Volume per atom and elastic constant C12 across a set of crystals that contain selenium

Listed below are volume per atom and elastic constant C12 of 20 crystals that contain selenium. Every value was calculated with PET-OMat-S+D3(BJ) using UPET.

```
crystal	structure	volume per atom (Å³)	C12 (GPa)
In2TeSe	P-6m2	32.4	19.5
Al7GaTe4Se4	R3m	27.4	20.9
Al2TeSe	P3m1	27.3	24.6
BiSbSe3	R3m	27.4	25.0
SnSb2Te2Se2	R3m	29.0	25.4
Zr4Se3S5	P3m1	22.8	26.2
GaSe	P6_3mc	24.5	26.3
Zr2HfSeS5	P3m1	22.2	30.1
Sn4Se3S5	P3m1	23.8	31.2
InBi3Te3Se3	R3m	30.0	32.6
MgGa2Se4	R-3m	24.1	34.2
Hg4Te3Se	P3m1	33.8	35.1
Al3CuP2Se2	P-4m2	20.7	37.2
InSbTeSe2	R3m	27.4	37.7
Cd2HgSe3	P3m1	29.0	39.2
Cd2SeS	I-42d	26.9	48.4
Zn2BeSeS2	P3m1	18.6	49.0
AlInSe3	R3c	22.7	58.2
Li2ZrSeO6	R3	10.0	59.5
Cs2Cd3SeN2	P6/mmm	36.1	72.5
```

In this table the volume per atom and the elastic constant C12 show no clear relation. For the 3 crystals that contain cadmium, the mean elastic constant C12 comes to 53.4 GPa. The other crystals give a mean of 33.7 GPa. Calculations of this kind do not show whether all of these crystals can be made, and some of them exist only on paper.